Calculated defect formation energy and maximum shift of a host atom of point defects in crystals that contain tantalum

The following table gives 12 point defects in crystals that contain tantalum together with their defect formation energy and maximum shift of a host atom, as obtained from PBEsol calculations run in GPAW 26.7.0.

```
crystal,crystal structure,defect,defect formation energy (eV),max. shift of a host atom (Å)
TaNb3P4,Cm,"P interstitial, cell of 25 atoms",3.4,0.312
Sc2Ta2Al3,P6/mmm,"Al-on-Sc antisite, cell of 28 atoms",0.7,0.060
TaSi5Ge6,P-4m2,"Ta interstitial, cell of 25 atoms",-0.6,0.195
HfTaNbC3,P3m1,"Ta-on-Hf antisite, cell of 24 atoms",0.8,0.036
TaNbAl6,C2/m,"Al vacancy (next to 8 Al, 2 Nb and 2 Ta), cell of 23 atoms",2.3,0.068
HfTaTe2S2,–,"Hf vacancy, sheet, cell of 35 atoms",3.6,0.245
ScTaC2,P6_3/mmc,"C vacancy, cell of 31 atoms",0.4,0.161
Ta6GeSn,Pm-3,"Ta vacancy, cell of 31 atoms",2.1,0.218
TaS2,–,"S vacancy, sheet, cell of 35 atoms",0.5,0.445
TaSi3C4,P3m1,"Ta vacancy, cell of 31 atoms",3.4,0.145
TaSi2,P6_222,"C interstitial, cell of 28 atoms",3.6,0.339
ZrTaS4,–,"Zr vacancy, sheet, cell of 35 atoms",5.4,0.129
```

The maximum shift of a host atom ranges from 0.036 Å for the Ta-on-Hf antisite in HfTaNbC3 up to 0.445 Å for the S vacancy in TaS2. In this table the maximum shift of a host atom and the defect formation energy show no clear relation to each other. It helps to split the table in two. Of the crystals, 3 contain carbon, and their mean maximum shift of a host atom is 0.114 Å, whereas the other crystals have a mean of 0.223 Å. The defect energies in this report are for neutral defects, with atoms exchanged with the pure elements.